# Point defects in crystals that contain nitrogen: calculated change in volume per atom and density of states near the Fermi level

The change in volume per atom and density of states near the Fermi level given here for 13 point defects in crystals that contain nitrogen are results of r2SCAN calculations run in the unnamed plane-wave code.

```
crystal	crystal structure	defect	change in volume (%)	DOS within 0.4 eV of the Fermi level (states/eV per atom)
Ta2CN	Cmc2_1	B-doped, cell of 32 atoms	1.2	0.568
VMoN2	P-6m2	Ta-doped, cell of 36 atoms	1.4	0.451
MoN	P6_3mc	Ag-doped, cell of 32 atoms	1.6	0.389
TiN	rock salt	Lu-doped, cell of 32 atoms	2.3	0.384
Zr4HfN4	I4/m	Ta-doped, cell of 36 atoms	-0.8	0.370
Hf3TiN4	C2/m	O-doped, cell of 48 atoms	0.1	0.357
Hf2TiN3	P2_1/m	O-doped, cell of 24 atoms	0.2	0.352
ZrN	rock salt	3.7% Li	-0.5	0.279
ZrHfN2	P-6m2	Mo-doped, cell of 36 atoms	-1.0	0.264
NbN	NiAs type	Pb-doped, cell of 36 atoms	2.5	0.238
HfN	NiAs type	C-doped, cell of 48 atoms	0.3	0.231
Ga2In2AsN3	R3m	Pb-doped, cell of 32 atoms	1.5	0.116
Al3AsN2	I-4m2	20% Se, −0.75% biaxial strain in the (001) plane	0.7	0.095
```

The values of density of states near the Fermi level span from 0.568 states/eV per atom for B-doped Ta2CN down to 0.095 states/eV per atom for Al3AsN2 with 20% Se. Within this table, the density of states near the Fermi level cannot be read from the change in volume per atom.